# Table of maximum shift of a host atom and gap between filled and empty levels: tellurium interstitials in crystals that contain tellurium

Listed below are 7 tellurium interstitials in crystals that contain tellurium with their maximum shift of a host atom and gap between filled and empty levels. All values were calculated with PBEsol, using VASP 6.6.1.

```
crystal	crystal structure	defect	max. shift of a host atom (Å)	gap between filled and empty levels (eV)
ZnTe	wurtzite	Te interstitial, cell of 37 atoms	1.486	0.88
Sr2Li2TeC	Pmn2_1	Te interstitial, cell of 25 atoms	1.552	0.38
CdHg2Te2Se	P3m1	Te interstitial, cell of 25 atoms	1.380	0.34
ReTeS	F-43m	Te interstitial, cell of 25 atoms	1.331	0.05
Sn3Te2Se	P-3m1	Te interstitial, cell of 25 atoms	0.812	0.00
Hg2TeSe	R3m	Te interstitial, cell of 29 atoms	1.392	0.00
ZnHg2Te2Se	Imm2	Te interstitial, cell of 31 atoms	2.887	0.00
```

Taking the 4 crystals that contain selenium, the gap between filled and empty levels averages 0.09 eV, against 0.44 eV for the remainder. In this set, the maximum shift of a host atom does not follow the gap between filled and empty levels in any clear way.